Table of volume per atom and band gap for crystals that contain yttrium

The volume per atom and band gap of 10 crystals that contain yttrium follow. They were calculated with the unnamed plane-wave code, using r2SCAN+rVV10. Mean atomic mass comes from the chemical formula alone, not from the calculations.

```
crystal     structure  volume per atom (Å³)  band gap (eV)  mean atomic mass (u)
Y2Bi2Te3S3         Pm                 30.16          0.856                107.48
YIO            P4/nmm                 23.58          3.862                 77.27
Y2Ga8Co        P4/mmm                 17.51          0.000                 72.23
Y2SeO2         I4/mmm                 17.42          2.625                 57.76
LaYO3            C2/m                 14.92          4.351                 55.16
Y7ScIn4N12     I4/mmm                 13.70          0.556                 53.94
LaY3O6           P3m1                 14.12          4.466                 50.16
YNiC2            Amm2                 12.01          0.000                 42.91
YSc4N5           Immm                 11.99          0.332                 33.88
YSc2Al3N6          Cm                 10.88          1.359                 28.65
```

The largest volume per atom belongs to Y2Bi2Te3S3, at 30.16 Å³. The smallest volume per atom belongs to YSc2Al3N6, at 10.88 Å³. In most cases a higher mean atomic mass goes with a larger volume per atom. This is a tendency, not a law.

An exception: Y7ScIn4N12 has a higher mean atomic mass than LaY3O6 (53.94 u against 50.16 u). Its volume per atom is smaller all the same (13.70 Å³ against 14.12 Å³). For the 3 crystals that contain scandium, the volume per atom averages 12.19 Å³. The remaining crystals average 18.53 Å³.